Each of the 13 point defects in crystals that contain cadmium in the table has its change in volume per atom and maximum gap near the Fermi level from a calculation with r2SCAN, run in the unnamed code.

```
crystal      crystal structure                      defect  change in volume (%)  max. gap near the Fermi level (eV)
SrCd2AsP                  P4mm  Ga-doped, cell of 30 atoms                 −0.60                                0.64
CdAg2SnSeS3                 Cm  Hg-doped, cell of 32 atoms                  1.46                                0.28
Cd5Te2SeS2                 R3m   I-doped, cell of 30 atoms                  3.95                                0.57
Cd2SnO4                   Pbam  Ga-doped, cell of 28 atoms                 −0.24                                0.82
MgCdHg3S5                 Imm2                    6.67% Ag                 −0.50                                0.73
MgCd4Te4S                   Cm  Bi-doped, cell of 50 atoms                  0.25                                1.04
CdCuAgSiS4                 I-4  Cl-doped, cell of 32 atoms                  2.48                                1.08
CdHgS2                  Pna2_1  Cu-doped, cell of 32 atoms                 −2.57                                0.65
MgCd5S6                   P3m1  Se-doped, cell of 36 atoms                  0.73                                1.74
CdCuAgSiTe4                I-4                      20% Pb                  3.84                                0.55
Cd2SiGeO6                   R3  Ga-doped, cell of 40 atoms                  1.57                                2.53
MgZn4CdO6                   Cm  Cl-doped, cell of 24 atoms                  5.88                                1.31
CdS                  rock salt  Ca-doped, cell of 32 atoms                  0.87                                0.72
```

Ga-doped Cd2SiGeO6 has the largest maximum gap near the Fermi level in the table, 2.53 eV, and Hg-doped CdAg2SnSeS3 has the smallest, at 0.28 eV. In this table, the maximum gap near the Fermi level and the change in volume per atom show no clear relation. The 3 crystals that contain oxygen have a mean maximum gap near the Fermi level of 1.55 eV, the others one of 0.80 eV.